# Results for crystals of space group P3m1 that contain arsenic: elastic constant C13, elastic constant C44 and lattice parameter a

Below you will find elastic constant C13, elastic constant C44 and lattice parameter a of 8 crystals of space group P3m1 that contain arsenic. The numbers come from MACE-MPA-0 calculations run in MACE.

```
crystal      C13 (GPa)  C44 (GPa)   a (Å)
Al2B2AsPN2        62.0      60.25  3.2393
AlGa2BAs2N2       63.3      32.74  3.4343
Ga2InAsN2         58.2      35.95  3.5601
In2BAsP2          52.8      15.65  3.9510
AlInBAs3          44.8      22.41  3.9683
AlGa5As5P         38.5      28.64  4.0269
Al2Ga4SbAs5       35.2      25.23  4.1011
GaIn2Sb2As        26.5      18.04  4.4820
```

In most cases a larger lattice parameter a goes along with a lower elastic constant C13. Compare AlGa2BAs2N2 with Al2B2AsPN2: AlGa2BAs2N2 has the larger lattice parameter a, 3.4343 Å against 3.2393 Å, and still its elastic constant C13 is higher, 63.3 GPa against 62.0 GPa. GaIn2Sb2As comes out on top for lattice parameter a with 4.4820 Å, while Al2B2AsPN2 sits at the bottom with 3.2393 Å. If we split the table, the 3 crystals that contain nitrogen come to 3.4112 Å on average for lattice parameter a, and the remaining ones to 4.1059 Å.